## Computed effective electron mass, band gap and effective hole mass for crystals that contain selenium

For 15 crystals that contain selenium, the effective electron mass, band gap and effective hole mass have been calculated with LDA, using GPAW 26.7.0. The results are collected in the table below. The structures used here were relaxed beforehand with PBE. Unlike the other columns, the mean atomic mass was not calculated but derived from the formula.

```
crystal                electron mass (mₑ)  band gap (eV)  mean atomic mass (u)  hole mass (mₑ)
Pb2SeS (Imma)                        0.16            0.3                 131.4            0.11
Pb2SeS (Fd-3m)                       0.13            0.4                 131.4            0.12
ZnPb3Se3S (R3m)                      0.29            0.8                 119.5            0.56
Zn2Cd2Te3Se (Pmm2)                   0.04            0.3                 102.2            0.09
GaAuGeSe4 (I-4)                      0.07            0.4                  93.6            0.15
MgZn2CdTe3Se (Pm)                    0.08            0.7                  91.2            0.46
SrSnSe2 (R-3m)                       0.20            1.0                  91.1            0.33
LiInTeSe (I2_12_12_1)                0.18            1.3                  82.1            0.36
Mg4Zn4Te5Se3 (Pm)                    0.11            1.0                  77.1            0.35
ScBiSeO2 (Cmcm)                      0.52            0.8                  73.0            0.47
Li4PbSe2I2 (P4/mmm)                  0.27            0.8                  71.9            0.96
TaCu3SeS3 (R3m)                      1.09            1.7                  68.3            0.76
ZrSeS (I2_12_12_1)                   0.97            1.7                  67.4            1.28
Zn3SeS2 (P3m1)                       0.12            1.2                  56.5            0.29
NaLi3TiSe4 (P-43m)                   1.59            2.1                  45.3            1.38
```

The largest effective hole mass in the table belongs to NaLi3TiSe4 (1.38 mₑ), the smallest to Zn2Cd2Te3Se (0.09 mₑ). Crystals with a larger effective electron mass tend to have a larger effective hole mass as well, although the relation is not strict. One departure from the trend concerns Pb2SeS (Imma) and MgZn2CdTe3Se. With an effective electron mass of 0.16 mₑ, Pb2SeS (Imma) lies above MgZn2CdTe3Se at 0.08 mₑ, but its effective hole mass, 0.11 mₑ, is smaller than that of MgZn2CdTe3Se, 0.46 mₑ. For the 3 entries that contain lithium, the mean effective hole mass amounts to 0.90 mₑ, as against 0.41 mₑ for the remainder.